**Computed values for crystals of space group P4/mmm: maximum zone-centre phonon frequency without LO shift and transverse speed of sound**

The following data cover 12 crystals of space group P4/mmm. Their maximum zone-centre phonon frequency without LO shift and transverse speed of sound were calculated with PET-OMat-S, using UPET.

```
crystal	max. phonon at Γ, no LO shift (cm⁻¹)	transverse speed of sound (km/s)
WMoN2	392.5	2.6
TiRu2Mo	281.7	3.3
Mn3FeNi4	256.4	2.7
CuIr	235.6	2.0
NiAg	223.4	2.1
TiAlCN	595.4	5.8
CsYZr2O6	775.3	3.5
Al6Co3PtRu2	377.4	3.3
MoTe2O9	824.0	5.1
TaMoC2	562.6	3.8
TaRuC2	566.2	2.9
TiCoF6	610.9	3.3
```

Of the crystals listed, TiAlCN has the highest transverse speed of sound (5.8 km/s) and CuIr the lowest transverse speed of sound (2.0 km/s). Crystals with a higher transverse speed of sound tend to have a higher maximum zone-centre phonon frequency without LO shift as well. Compare TaMoC2 with TiCoF6: the transverse speed of sound is 3.8 km/s for TaMoC2 and 3.3 km/s for TiCoF6, so higher for TaMoC2, whereas the maximum zone-centre phonon frequency without LO shift of TaMoC2, 562.6 cm⁻¹, is lower than that of TiCoF6, 610.9 cm⁻¹. Another exception is found for TiRu2Mo and WMoN2. Of the two, TiRu2Mo has the higher transverse speed of sound, at 3.3 km/s against 2.6 km/s, but its maximum zone-centre phonon frequency without LO shift (281.7 cm⁻¹) is lower than that of WMoN2 (392.5 cm⁻¹). Taking the 3 crystals that contain carbon separately gives a mean transverse speed of sound of 4.2 km/s, while the remaining crystals average 3.1 km/s.